This table gives longitudinal speed of sound, density and elastic constant C33 for 11 crystals that contain germanium. Calculations done in MACE at the MACE-MPA-0 level. Mean atomic mass is not a calculated result. It follows from the formula.

| crystal | structure | longitudinal speed of sound (km/s) | density (g/cm³) | mean atomic mass (u) | C33 (GPa) |
|---|---|---|---|---|---|
| Mg3Si2GeSb6 | P31m | 3.353 | 4.001 | 78 | 55 |
| Al4GeSb2Te | I-42m | 4.584 | 4.007 | 69 | 74 |
| KLaGeO4 | P4/nmm | 5.719 | 5.247 | 45 | 137 |
| Si5Ge2SnC4 | R3 | 6.694 | 4.275 | 38 | 202 |
| Ti3Co3Si2Ge | P-62m | 6.738 | 6.241 | 50 | 234 |
| Ti3Ni3SiGe2 | P-6 | 6.190 | 6.607 | 55 | 245 |
| Mg2GeO4 | P-3m1 | 6.908 | 3.858 | 26 | 308 |
| Ni4SiGe3 | I4mm | 5.047 | 7.793 | 60 | 337 |
| Ni2SiGe | Pmm2 | 5.602 | 7.320 | 55 | 385 |
| ScRe6Ge6 | P6/mmm | 4.695 | 12.765 | 123 | 398 |
| WSiGe | P4mm | 6.275 | 10.960 | 95 | 409 |

For elastic constant C33, WSiGe is at the top with 409 GPa and Mg3Si2GeSb6 at the bottom with 55 GPa. Trend: higher elastic constant C33, higher density. It holds for most rows, not all. Mg2GeO4 and KLaGeO4 go against this. Elastic constant C33: 308 GPa for Mg2GeO4, 137 GPa for KLaGeO4. Density: 3.858 g/cm³ for Mg2GeO4, 5.247 g/cm³ for KLaGeO4. So Mg2GeO4 has the higher elastic constant C33 but the lower density.